**Computed values for crystals that contain cadmium: volume per atom and band gap**

I calculated the volume per atom and band gap of 14 crystals that contain cadmium with r2SCAN+D3(BJ), using VASP, and put the results in the table below. The average atomic mass is fixed by the formula, so it doesn't depend on the calculations.

\begin{tabular}{lrrr}
\hline
crystal & volume per atom (Å³) & mean atomic mass (u) & band gap (eV) \\
\hline
HgCdTe2 (P3m1) & 34.8 & 142.1 & 0.22 \\
MgCdTe2 (R3m) & 33.9 & 98.0 & 1.89 \\
HgCdSe2 (P-4m2) & 28.8 & 117.7 & 0.16 \\
CdSnAs2 (P-4m2) & 27.9 & 95.2 & 0.00 \\
CdCl2 (P-4m2) & 27.7 & 61.1 & 3.44 \\
Ga2CdBi2 (Cmmm) & 26.1 & 134.0 & 0.00 \\
ZnCdSe2 (P3m1) & 25.3 & 83.9 & 1.25 \\
Ga2CdPb2 (Cmmm) & 25.3 & 133.3 & 0.00 \\
CdSe (P3\_221) & 24.3 & 95.7 & 0.89 \\
CdZnS2 (P3m1) & 22.1 & 60.5 & 1.91 \\
Cd2SeO (P-4m2) & 21.1 & 79.9 & 0.47 \\
MgCdS2 (R-3m) & 18.7 & 50.2 & 1.96 \\
ZnCdO2 (P3m1) & 13.9 & 52.4 & 0.40 \\
LiCdH2 (P4/mmm) & 11.5 & 30.3 & 0.00 \\
\hline
\end{tabular}

The volume per atom and the mean atomic mass follow each other fairly well: a larger volume per atom mostly means a higher mean atomic mass, with some exceptions. I'd point to CdCl2 and CdSe as one exception. The volume per atom is 27.7 Å³ for CdCl2 and 24.3 Å³ for CdSe, while the mean atomic mass is 61.1 u for CdCl2 and 95.7 u for CdSe, so the mean atomic mass of CdCl2 is lower despite its larger volume per atom. I get the largest volume per atom for HgCdTe2, 34.8 Å³, and the smallest volume per atom for LiCdH2, 11.5 Å³.